### Table of density and volume per atom for crystals of four elements

The table lists the density and volume per atom of 12 crystals of four elements, calculated with PW91 in GPAW. The mean atomic mass in the table is determined by the composition alone and is not an output of the calculations. PW91 usually gives volumes slightly larger than measured, and therefore densities slightly too low.

```
crystal            density (g/cm³)  volume per atom (Å³)  mean atomic mass (u)
InBAsP (Pmm2)                  5.0                19.334                    58
AlInAsP (Pmm2)                 4.2                24.707                    62
ScAl2InO6 (R3)                 5.0                10.283                    31
ScGeSbTe4 (I-4m2)              5.7                30.990                   107
AlGaInP3 (P3m1)                3.7                22.696                    51
Ti2AlSi2Ge (C2)                4.5                15.323                    42
Zr3TaAl2C2 (P3m1)              6.7                16.520                    67
Mg4SnPbP4 (I-42m)              4.2                21.871                    55
KScHf2O6 (Pmm2)                6.1                14.505                    54
Zr4AlInC2 (P-6m2)              6.2                17.863                    66
BaPbPI (Pmm2)                  4.3                48.680                   126
AlGaInAs3 (P3m1)               4.7                25.488                    73
```

The volume per atom ranges from 10.283 Å³ for ScAl2InO6 to 48.680 Å³ for BaPbPI. The mean atomic mass tends to increase with the volume per atom: crystals whose volume per atom is larger mostly have a higher mean atomic mass. Compared with Zr3TaAl2C2, AlGaInP3 has a larger volume per atom (22.696 Å³ against 16.520 Å³) and nevertheless a lower mean atomic mass (51 u against 67 u). A mean volume per atom of 27.458 Å³ is found for the 5 crystals that contain phosphorus, and one of 18.710 Å³ for the rest.